### Surface energy and mean nearest-neighbour distance across films that contain zinc

We ran PET-MAD-S 1.6+D3(BJ) calculations in UPET on 9 films that contain zinc, and the table shows the resulting surface energy and mean nearest-neighbour distance.

\begin{tabular}{lrrrr}
\hline
crystal & crystal structure & film & surface energy (J/m²) & mean nearest-neighbour distance (Å) \\
\hline
Zn2BeHg2Te5(11-20) & R3m & 8.8 Å & 0.3 & 2.6000 \\
ZnCdTe2(100) & Pmn2\_1 & 4.5 Å & 0.3 & 2.6216 \\
Zn2TeSe(11-20) & P3m1 & 4.1 Å & 0.4 & 2.4300 \\
CdZnS2(11-20) & P3m1 & 7.9 Å & 0.5 & 2.3313 \\
Zn4TeSeS2(010) & Cm & 6.1 Å & 0.6 & 2.3346 \\
Zn4CdSe4S(100) & Imm2 & 6.0 Å & 0.6 & 2.3727 \\
ZnIn2Se4(101) & I-42m & 15.3 Å & 0.6 & 2.4798 \\
Zn2CdS3(100) & I-4m2 & 5.9 Å & 0.7 & 2.3213 \\
ZnSiN2(11-20) & R3m & 9.2 Å & 1.5 & 1.7504 \\
\hline
\end{tabular}

Crystals with a higher surface energy mostly have a smaller mean nearest-neighbour distance, although the trend is not strict. The tendency does not hold for Zn4CdSe4S(100) and CdZnS2(11-20). Although the surface energy of Zn4CdSe4S(100) is higher (0.6 J/m² against 0.5 J/m²), its mean nearest-neighbour distance is larger than that of CdZnS2(11-20) (2.3727 Å against 2.3313 Å). Splitting the table helps here: the 4 crystals that contain tellurium reach a mean surface energy of 0.4 J/m², and the remaining ones 0.8 J/m².